Table of band gaps for crystals of three elements

Using GPAW 26.7.0, I obtained the band gaps of 10 crystals of three elements at the HSE06@PBE level. These calculated values are listed in the table. For the geometries, I used structures relaxed beforehand with a different method, PBE. Unlike the other columns, the mean atomic mass is not a result of the calculations but is fixed by the formula.

| crystal | band gap (eV) | mean atomic mass (u) |
|---|---|---|
| MoPbO4 (I4_1/a) | 4.167 | 61.19 |
| B3PN2 (Cmc2_1) | 4.110 | 15.24 |
| Tl2SnCl6 (Fm-3m) | 3.728 | 82.24 |
| AlTlO2 (Fd-3m) | 3.501 | 65.84 |
| Tl6WO6 (R-3) | 2.507 | 115.85 |
| SiSnC2 (I-42d) | 2.090 | 42.70 |
| Mg2AsBr (R-3m) | 1.417 | 50.86 |
| Al5P4N (Imm2) | 1.324 | 27.28 |
| Mg3AsP (Cmme) | 1.174 | 35.76 |
| K3SbTe4 (R3c) | 1.052 | 93.68 |

The mean atomic mass and the band gap show no consistent relation across these crystals. The band gap ranges from 1.052 eV for K3SbTe4 to 4.167 eV for MoPbO4. The mean band gap is 3.392 eV among the 3 crystals that contain oxygen and 2.128 eV among those that do not.